The table collects LDA results from GPAW 26.7.0 for the formation energy and density of 8 crystals of two elements. The calculations do not produce the mean atomic mass, which follows from the chemical formula.

\begin{tabular}{lrrr}
\hline
crystal & formation energy (eV/atom) & mean atomic mass (u) & density (g/cm³) \\
\hline
MgO (wurtzite) & -2.92 & 20.2 & 2.93 \\
Si5Ge3 (P-43m) & 0.02 & 44.8 & 3.61 \\
Ga2O3 (R-3c) & -2.19 & 37.5 & 6.42 \\
ZnSe (NiAs type) & -0.39 & 72.2 & 6.73 \\
ZrAs (rock salt) & -1.19 & 83.1 & 7.16 \\
NbV3 (P4/mmm) & 0.06 & 61.4 & 7.43 \\
CaBi3 (Cu3Au type) & -0.44 & 166.8 & 9.64 \\
HfRh3 (Cu3Au type) & -0.75 & 121.8 & 13.97 \\
\hline
\end{tabular}

In most cases, the crystal with the higher density also has the higher mean atomic mass. The tendency does not hold for Ga2O3 and Si5Ge3. With a density of 6.42 g/cm³, Ga2O3 exceeds Si5Ge3 (3.61 g/cm³) in this respect, but its mean atomic mass of 37.5 u is lower than that of Si5Ge3, which is 44.8 u. Si5Ge3 is less dense than Ga2O3 despite its heavier atoms. The reason lies in the volume per atom, 20.629 Å³ for Si5Ge3 against 9.694 Å³ for Ga2O3, which more than offsets the extra mass because density equals mean atomic mass over volume per atom. The density ranges from 2.93 g/cm³ for MgO to 13.97 g/cm³ for HfRh3.